I ran PBEsol calculations in the unnamed plane-wave code for 10 crystals that contain calcium, and the table collects their Young's modulus and elastic constant C13. The mean atomic mass needs no calculation and follows directly from each formula.

```
crystal      structure  mean atomic mass (u)  Young's modulus (GPa)  C13 (GPa)
Ca3La3Cd2         R-3m                    95                     28       18.0
CaHgSO          P6_3mc                    72                     56       50.4
Ca4In4Sb3As        R3m                    88                     61       26.2
CaB3C3             R3m                    16                     75      180.8
CaInAsO         P6_3mc                    61                     77       36.5
CaMgSi2Ge2         R3m                    44                     91       32.4
CaGaAsO         P6_3mc                    50                     96       35.1
CaAlAsO         P6_3mc                    39                    107       40.9
CaCoNiSi2        I-4m2                    43                    163       91.7
Ca3MgO4         P4/mmm                    26                    205       63.2
```

Of all entries, CaB3C3 has the highest elastic constant C13, at 180.8 GPa, and Ca3La3Cd2 has the lowest, at 18.0 GPa. I see a general tendency for a higher elastic constant C13 to go with a lower mean atomic mass.

One case against the trend: for CaHgSO the elastic constant C13 is 50.4 GPa and the mean atomic mass is 72 u, for CaMgSi2Ge2 the elastic constant C13 is 32.4 GPa and the mean atomic mass is 44 u. The higher elastic constant C13 here comes with the higher mean atomic mass. CaAlAsO 40.9 GPa, CaGaAsO 35.1 GPa, CaInAsO 36.5 GPa: here the elastic constant C13 shows no steady trend down the group.